Calculated ionisation energy and electron affinity: sheets that contain molybdenum

In GPAW 26.7.0, we ran HSE06@PBE calculations on 19 sheets that contain molybdenum. The table holds the resulting ionisation energy and electron affinity. Before these calculations, the structures had been relaxed with another method, r2SCAN+D3(BJ).

```
crystal            form  ionisation energy (eV)  electron affinity (eV)
WMoTe4     single layer                    4.89                    3.35
MoTeSe     single layer                    5.07                    3.35
WMoSe4     single layer                    5.34                    3.37
WMo2Se6    single layer                    5.36                    3.40
MoSe2      single layer                    5.47                    3.42
Mo2Se3S        2 layers                    5.07                    3.49
W2MoSe2S4  single layer                    5.69                    3.53
WMoTe2S2       3 layers                    5.05                    3.57
Mo2TeSe2S      2 layers                    5.42                    3.62
Mo2TeS3        2 layers                    5.29                    3.67
WMoS4      single layer                    6.01                    3.72
MoSeS          3 layers                    5.29                    3.72
WMoSe2S2       5 layers                    5.17                    3.75
W2MoS6     single layer                    5.97                    3.75
WMo3S8     single layer                    6.08                    3.80
MoTe4Br    single layer                    5.39                    3.81
MoS2       single layer                    6.07                    3.87
CdMoTeO6       2 layers                    8.86                    4.29
ZrMo2O8        2 layers                    9.99                    4.96
```

On the whole, the electron affinity rises with the ionisation energy: where the ionisation energy is higher, the electron affinity is mostly larger too. Not every pair fits. Take MoSe2 (ionisation energy 5.47 eV, electron affinity 3.42 eV) and WMoSe2S2 (ionisation energy 5.17 eV, electron affinity 3.75 eV): MoSe2 has the higher ionisation energy, yet its electron affinity is smaller. The highest ionisation energy in the table belongs to ZrMo2O8 and the lowest ionisation energy to WMoTe4.